**Calculated values of maximum shift of a host atom, outward shift of the neighbours and density of states near the Fermi level for point defects in crystals that contain lutetium**

For 6 point defects in crystals that contain lutetium, the maximum shift of a host atom, outward shift of the neighbours and density of states near the Fermi level were calculated with PBE using the unnamed plane-wave code, and the results are given in the table.

```
crystal    crystal structure                                     defect  max. shift of a host atom (Å)  mean outward shift of neighbours (Å)  DOS within 0.4 eV of the Fermi level (states/eV per atom)
LuMnCoSi2              I-4m2               Co vacancy, cell of 24 atoms                          0.083                                 −0.08                                                       0.73
LuCu5                  F-43m        Cu-on-Lu antisite, cell of 24 atoms                          0.122                                 −0.08                                                       0.44
LuTiSi                P4/nmm        Si-on-Ti antisite, cell of 24 atoms                          0.168                                 −0.04                                                       0.86
LuRu2Si2              I4/mmm               Lu vacancy, cell of 24 atoms                          0.023                                  0.00                                                       0.50
Lu3ScS4                Pm-3m               Sc vacancy, cell of 31 atoms                          0.019                                  0.02                                                       0.42
LaLuRh6B4             P6/mmm  B vacancy (site 2 of 2), cell of 35 atoms                          0.131                                  0.11                                                       0.40
```

Across the table, a higher density of states near the Fermi level mostly coincides with a smaller outward shift of the neighbours. An exception to this tendency is provided by the Si-on-Ti antisite in LuTiSi and the Cu-on-Lu antisite in LuCu5: the Si-on-Ti antisite in LuTiSi has the higher density of states near the Fermi level of the two (0.86 states/eV per atom against 0.44 states/eV per atom), yet its outward shift of the neighbours (−0.04 Å) is larger than that of the Cu-on-Lu antisite in LuCu5 (−0.08 Å).